### Band gaps for a set of crystals that contain oxygen

With PBEsol in GPAW, the band gaps were calculated for 9 crystals that contain oxygen. The table collects the results. The geometries come from an earlier relaxation with PBE. The mean atomic mass is not a result of the calculations. It follows directly from the chemical formula. Band gaps calculated with PBEsol are usually smaller than measured ones.

| crystal | structure | mean atomic mass (u) | band gap (eV) |
|---|---|---|---|
| Lu2GaInO6 | P-6m2 | 63.05 | 1.8 |
| RbZr2BiO6 | P4/mmm | 57.29 | 1.9 |
| KNb2BiO6 | Pmm2 | 52.99 | 0.0 |
| PbAs2O6 | P-31m | 50.34 | 2.0 |
| Zr2HfTiO8 | C222 | 44.73 | 2.9 |
| LiAlSn2O6 | Pmm2 | 36.73 | 0.0 |
| CsNa2BO3 | Pmmn | 33.96 | 3.2 |
| ZrSi2O6 | C2 | 27.04 | 5.1 |
| ScAl2GaO6 | Cm | 26.46 | 3.4 |

A larger band gap usually comes with a lower mean atomic mass in this table, with some exceptions. Against this tendency, RbZr2BiO6 has a larger band gap than LiAlSn2O6 (1.9 eV against 0.0 eV) but a higher mean atomic mass (57.29 u against 36.73 u). Averaged over the 3 crystals that contain zirconium, the band gap is 3.3 eV, against 1.7 eV for the rest.